For 15 crystals that contain silicon, the minimum direct gaps were calculated with PBEsol using GPAW 26.7.0 with local orbitals, and the results are collected in the following table. Structural relaxation had been carried out with r2SCAN before the properties were calculated. The column for the mean atomic mass requires no calculation, as its values are determined by the chemical formula alone.

\begin{tabular}{lrr}
\hline
crystal & mean atomic mass (u) & minimum direct gap (eV) \\
\hline
Cu2SiSe3 (Cc) & 65.3 & 0.27 \\
Si7C (I-42m) & 26.1 & 0.33 \\
SiGe (Ama2) & 50.4 & 0.44 \\
SiSn (zinc blende) & 73.4 & 0.59 \\
Si7Sn (I-42m) & 39.4 & 0.59 \\
SiGe (C2/c) & 50.4 & 0.66 \\
Si3Ge2 (C2/m) & 45.9 & 0.84 \\
SrGaSiH (P3m1) & 46.6 & 1.17 \\
SiGe2SnO8 (Imm2) & 35.0 & 1.62 \\
SiGe3O8 (C2/m) & 31.2 & 2.13 \\
BeSiN2 (I-42d) & 16.3 & 3.44 \\
Si2GeO6 (C222) & 25.0 & 4.80 \\
HfSi2O6 (C222) & 36.7 & 5.25 \\
SiO2 (Pbca) & 20.0 & 5.68 \\
SiO2 (C222\_1) & 20.0 & 6.37 \\
\hline
\end{tabular}

The minimum direct gap ranges from 0.27 eV for Cu2SiSe3 to 6.37 eV for SiO2 (C222_1). The mean atomic mass and the minimum direct gap broadly move in opposite directions. Where the mean atomic mass is higher, the minimum direct gap is usually smaller.

The trend does not hold for every pair. For SrGaSiH the mean atomic mass is 46.6 u, higher than the 26.1 u of Si7C, but the minimum direct gap of SrGaSiH is 1.17 eV, which is larger than the 0.33 eV found for Si7C. Averaged over the 6 crystals that contain oxygen, the minimum direct gap is 4.31 eV, compared with 0.93 eV for the others.